Here you find calculated density of states near the Fermi level, maximum shift of a host atom and defect formation energy for 12 point defects in crystals that contain gallium. The method is PBEsol, and the program is the unnamed code.

```
crystal      crystal structure                                                defect  DOS within 0.4 eV of the Fermi level (states/eV per atom)  max. shift of a host atom (Å)  defect formation energy (eV)
Nb6AlGa                   Pm-3                   Al-on-Ga antisite, cell of 32 atoms                                                      1.238                           0.00                         0.132
Hf3GaC                    Cmcm                           C vacancy, cell of 29 atoms                                                      0.623                           0.06                         2.877
ThGaSi                   I-4m2  Th vacancy (next to 4 Ga and 8 Si), cell of 29 atoms                                                      0.596                           0.20                         3.658
Mg14GaMo                  Amm2                      H interstitial, cell of 33 atoms                                                      0.512                           0.07                        -0.492
BaGa6Ir                 P4/mmm           Ga vacancy (next to 5 Ga), cell of 31 atoms                                                      0.441                           0.04                         1.298
GaInSb2                     Cm  Sb vacancy (next to 4 In and 2 Sb), cell of 31 atoms                                                      0.434                           1.41                         0.686
Ga7Pt3                   Im-3m                     Pt interstitial, cell of 41 atoms                                                      0.263                           0.17                         0.529
Ga5Sb4As                   R3m            Ga vacancy (site 5 of 5), cell of 29 atoms                                                      0.231                           0.37                         2.107
GaInAsN                    R3m                          Ga vacancy, cell of 27 atoms                                                      0.174                           0.48                         2.471
Ga4Sb3As                 P-43m                     Sb interstitial, cell of 33 atoms                                                      0.139                           2.24                         2.918
AlGaBi2                   P3m1                   Bi-on-Ga antisite, cell of 36 atoms                                                      0.138                           0.32                         0.879
Ga3InSb2As2               Pmm2  Sb vacancy (next to 2 Ga and 2 In), cell of 31 atoms                                                      0.134                           0.64                         1.752
```

Crystals with a higher density of states near the Fermi level tend to have a smaller maximum shift of a host atom. The trend is not strict. For the Sb vacancy in GaInSb2 the density of states near the Fermi level is 0.434 states/eV per atom, for the Bi-on-Ga antisite in AlGaBi2 it is 0.138 states/eV per atom. So the Sb vacancy in GaInSb2 has the higher density of states near the Fermi level. But the maximum shift of a host atom of the Sb vacancy in GaInSb2 (1.41 Å) is larger than that of the Bi-on-Ga antisite in AlGaBi2 (0.32 Å). The mean maximum shift of a host atom is 1.17 Å for the 4 crystals that contain antimony. It is 0.17 Å for the remaining crystals. The density of states near the Fermi level of the Ga vacancy in BaGa6Ir is 0.441 states/eV per atom. That of the Sb vacancy in GaInSb2 is 0.434 states/eV per atom, almost the same. Still, their maximum shift of a host atom values differ clearly: 0.04 Å and 1.41 Å. Each defect is neutral. Its energy counts atoms that are exchanged with the pure elements.